**Band gaps of crystals of two elements**

The table below lists band gaps for 11 crystals of two elements, calculated with WC in Elk. Structural relaxation was done beforehand with HSE06. The mean atomic masses were worked out from the formulas alone.

```
crystal    structure  band gap (eV)  mean atomic mass (u)
PbTe       NiAs type           0.00                167.40
ZnTe          P6_422           0.28                 96.49
BaO        rock salt           1.92                 76.66
CdS         wurtzite           1.00                 72.23
SnS2           I-42d           1.97                 60.94
SiGe     zinc blende           0.48                 50.36
SnO2        fluorite           0.31                 50.24
ZnO        rock salt           0.86                 40.69
Nb2O5           C2/m           2.33                 37.97
CaF2        fluorite           7.18                 26.02
MgO        rock salt           4.76                 20.15
```

The band gap is largest for CaF2, with 7.18 eV, and smallest for PbTe, with 0.00 eV. Crystals with a higher mean atomic mass tend to have a smaller band gap, though not in every case. Compare BaO and SnO2: mean atomic mass 76.66 u and 50.24 u, band gap 1.92 eV and 0.31 eV. Here the crystal with the higher mean atomic mass has the larger band gap, against the trend. Comparing SnS2 with ZnO gives one more exception. The band gap of SnS2 is larger than that of ZnO (1.97 eV and 0.86 eV), even though SnS2 has the higher mean atomic mass (60.94 u and 40.69 u).